## Calculated outward shift of the neighbours and maximum shift of a host atom for point defects in crystals that contain selenium

The table below lists 17 point defects in crystals that contain selenium with their outward shift of the neighbours and maximum shift of a host atom. All values were calculated with MACE-MPA-0 in MACE.

| crystal | crystal structure | defect | mean outward shift of neighbours (Å) | max. shift of a host atom (Å) |
|---|---|---|---|---|
| Zn4SeS3 | P3m1 | S vacancy (site 2 of 3), cell of 31 atoms | -0.22 | 0.691 |
| Cd2SeS | P3m1 | Cd vacancy (next to 1 S and 3 Se), cell of 35 atoms | -0.21 | 0.268 |
| InCuSe2 | I-42d | In vacancy, cell of 31 atoms | -0.18 | 0.192 |
| Pb2SeS | Pmmm | Se vacancy, +0.75% biaxial strain in the (100) plane, cell of 31 atoms | -0.08 | 0.086 |
| Sn2TeSe | R-3m | Se vacancy, cell of 27 atoms | -0.07 | 0.224 |
| Nb5Se4 | I4/m | Nb vacancy (7-fold site), cell of 26 atoms | -0.07 | 0.172 |
| Pb4Se3S | P4/mmm | Se-on-Pb antisite (next to 4 S and 2 Se), cell of 32 atoms | -0.05 | 0.408 |
| CdSnTeSe | R3m | Sn-on-Te antisite, cell of 28 atoms | -0.05 | 0.204 |
| BiSb3Te3Se3 | – | Se-on-Te antisite (site 3 of 3), sheet, cell of 20 atoms | -0.02 | 0.055 |
| TaSe2 | – | Ta vacancy, sheet, cell of 35 atoms | -0.01 | 0.099 |
| GaSb3Te2Se4 | – | Sb vacancy (site 1 of 3), sheet, cell of 19 atoms | 0.00 | 0.307 |
| SnPb3Se4 | Pmn2_1 | Sn-on-Se antisite (site 2 of 3), cell of 32 atoms | 0.01 | 0.301 |
| NbWSe2S2 | – | Se-on-S antisite (next to 1 Nb and 2 W), sheet, cell of 36 atoms | 0.03 | 0.059 |
| InSb3Te3Se3 | – | Te-on-Se antisite (site 1 of 3), sheet, cell of 20 atoms | 0.04 | 0.065 |
| Ge3Sb2Te3Se3 | Cm | Sb vacancy (6-fold site), cell of 32 atoms | 0.06 | 0.285 |
| MgPb2Te2Se | P3m1 | Se-on-Pb antisite (next to 3 Se and 3 Te), cell of 24 atoms | 0.13 | 0.308 |
| Sb2Te2Se | – | Sb vacancy (next to 3 Se and 3 Te), sheet, cell of 34 atoms | 0.19 | 0.392 |

For these crystals, the outward shift of the neighbours and the maximum shift of a host atom appear to be unrelated. The maximum shift of a host atom is largest for the S vacancy in Zn4SeS3 (0.691 Å) and smallest for the Se-on-Te antisite in BiSb3Te3Se3 (0.055 Å).